This entry collects the minimum direct gap and formation energy of 9 crystals that contain arsenic. All values come from PBE calculations run in VASP 6.6.1.

| crystal | minimum direct gap (eV) | formation energy (eV/atom) |
|---|---|---|
| Al7Sb5As2 (R3m) | 0.34 | −0.2269 |
| Al2Ga2As3P (R3m) | 0.98 | −0.4290 |
| Al5InAs6 (P31m) | 1.34 | −0.4381 |
| K2GeAs2 (Ibam) | 0.91 | −0.4036 |
| Al6BAs6P (Imm2) | 0.97 | −0.3474 |
| CoAsP (P2_1) | 0.35 | −0.3957 |
| AlAsO4 (P3_221) | 3.91 | −1.9837 |
| KAg2AsO4 (I-42m) | 0.96 | −1.0102 |
| Al5SbAs2P2 (R3m) | 0.62 | −0.4336 |

As a rule, though with exceptions, a crystal whose formation energy is higher has a smaller minimum direct gap. Compare Al6BAs6P with Al5SbAs2P2. The former has the higher formation energy, −0.3474 eV/atom against −0.4336 eV/atom, but its minimum direct gap is larger, 0.97 eV against 0.62 eV. Another departure from the trend appears with Al2Ga2As3P and KAg2AsO4. Although the formation energy of Al2Ga2As3P is higher (−0.4290 eV/atom compared with −1.0102 eV/atom for KAg2AsO4), its minimum direct gap (0.98 eV) is larger than that of KAg2AsO4 (0.96 eV). The largest minimum direct gap in the set belongs to AlAsO4 (3.91 eV), and the smallest belongs to Al7Sb5As2 (0.34 eV).